The table lists the minimum direct gap, energy above the bulk and mean nearest-neighbour distance of 9 sheets that contain indium, calculated with rev-vdW-DF2 in Quantum ESPRESSO.

```
crystal             form  minimum direct gap (eV)  energy above the bulk (J/m²)  mean nearest-neighbour distance (Å)
Ga2In2SeS3      2 layers                    1.347                          0.26                                2.412
GaIn3Se2S2  single layer                    1.658                          0.25                                2.513
GaInSeS         2 layers                    1.163                          0.27                                2.515
GaIn5Se4S2  single layer                    1.582                          0.25                                2.572
InSiTe3         2 layers                    0.576                          0.30                                2.592
Ga5InTe6        2 layers                    1.160                          0.28                                2.600
InSe            3 layers                    1.337                          0.42                                2.694
InBr3       single layer                    2.830                          0.18                                2.713
InSnBiTe4   single layer                    0.657                          0.33                                3.050
```

Across the table, InBr3 is at the top end of the minimum direct gap range with 2.830 eV, and InSiTe3 is at the bottom end with 0.576 eV. In general, a larger minimum direct gap goes with a lower energy above the bulk in this table.

The tendency does not hold for InSe and InSiTe3. Although InSe has a larger minimum direct gap (1.337 eV against 0.576 eV), its energy above the bulk is higher (0.42 J/m² against 0.30 J/m²). A close match in minimum direct gap (1.347 eV for Ga2In2SeS3, 1.337 eV for InSe) does not carry over to energy above the bulk, which is 0.26 J/m² for Ga2In2SeS3 and 0.42 J/m² for InSe.